## A survey of elastic constant C44 and Young's modulus in crystals of space group P6/mmm

All entries in the table below, the elastic constant C44 and Young's modulus of 15 crystals of space group P6/mmm, are results of calculations with PBEsol performed in CP2K.

```json
[
  {"crystal": "HfB2", "C44 (GPa)": 279, "Young's modulus (GPa)": 583.43},
  {"crystal": "TiB2", "C44 (GPa)": 273, "Young's modulus (GPa)": 605.25},
  {"crystal": "VB2", "C44 (GPa)": 239, "Young's modulus (GPa)": 593.48},
  {"crystal": "TaB2", "C44 (GPa)": 233, "Young's modulus (GPa)": 526.54},
  {"crystal": "NbB2", "C44 (GPa)": 231, "Young's modulus (GPa)": 520.19},
  {"crystal": "YB2", "C44 (GPa)": 171, "Young's modulus (GPa)": 364.63},
  {"crystal": "MoB2", "C44 (GPa)": 161, "Young's modulus (GPa)": 433.29},
  {"crystal": "WB2", "C44 (GPa)": 154, "Young's modulus (GPa)": 420.28},
  {"crystal": "Ti", "C44 (GPa)": 53, "Young's modulus (GPa)": 157.64},
  {"crystal": "Hf", "C44 (GPa)": 51, "Young's modulus (GPa)": 162.49},
  {"crystal": "In2Ni3Au", "C44 (GPa)": 39, "Young's modulus (GPa)": 124.98},
  {"crystal": "Zr", "C44 (GPa)": 30, "Young's modulus (GPa)": 112.32},
  {"crystal": "SrIn2", "C44 (GPa)": 29, "Young's modulus (GPa)": 54.24},
  {"crystal": "SrGa2", "C44 (GPa)": 28, "Young's modulus (GPa)": 80.50},
  {"crystal": "YAg2", "C44 (GPa)": 24, "Young's modulus (GPa)": 62.06}
]
```

In this set, no crystal exceeds HfB2 in elastic constant C44 (279 GPa), and none falls below YAg2 (24 GPa). The elastic constant C44 and the Young's modulus broadly go together: where the elastic constant C44 is higher, the Young's modulus is usually higher as well. The tendency breaks down for HfB2 and TiB2: HfB2 has the higher elastic constant C44 of the two (279 GPa against 273 GPa), yet its Young's modulus (583.43 GPa) is lower than that of TiB2 (605.25 GPa). The 8 crystals that contain boron have a mean elastic constant C44 of 218 GPa, the others one of 36 GPa.